The table lists the density and mean nearest-neighbour distance of 18 crystals that contain platinum, which we calculate with MEAM in LAMMPS 22 Jul 2025. The calculations do not produce the mean atomic mass, which follows from the chemical formula.

```
crystal  structure  density (g/cm³)  mean nearest-neighbour distance (Å)  mean atomic mass (u)
TiPt          R-3m            12.68                                2.793                121.47
Pt2Mo         Immm            18.08                                2.726                162.04
FePt3       P4/mmm            18.74                                2.718                160.27
CuPt            C2            15.75                                2.642                129.31
CoPt          C2/m            15.63                                2.623                127.01
Al3Pt5        Pbam            15.28                                2.601                132.04
Cu2Pt       P2_1/m            13.62                                2.587                107.39
NiPt          P3m1            15.91                                2.587                126.89
Cu3Pt         Pmmm            12.61                                2.573                 96.43
Ni3Pt2        C2/m            14.91                                2.570                113.25
Ni2Pt         Immm            14.08                                2.565                104.16
Cu5Pt         C2/m            11.39                                2.564                 85.47
FePt     CsCl type            16.07                                2.563                125.46
Ni2Pt         Cmmm            14.05                                2.553                104.16
NiPt     CsCl type            16.47                                2.552                126.89
Ni2Pt        P-3m1            13.77                                2.550                104.16
Ni5Pt         Cmmm            11.64                                2.517                 81.42
V3Pt         Pm-3n            10.31                                2.482                 86.98
```

FePt3 has the highest density in the table (18.74 g/cm³), and V3Pt has the lowest density (10.31 g/cm³). Crystals with a higher mean atomic mass tend to have a higher density as well, although the trend is not strict. TiPt departs from this trend: its mean atomic mass is higher than that of Ni2Pt (Immm) (121.47 u against 104.16 u), yet its density is lower (12.68 g/cm³ against 14.08 g/cm³). The larger volume per atom of TiPt, 15.913 Å³ compared with 12.287 Å³ for Ni2Pt (Immm), explains why it falls below Ni2Pt (Immm) in density even though its atoms are heavier. Density is the mean atomic mass divided by this volume.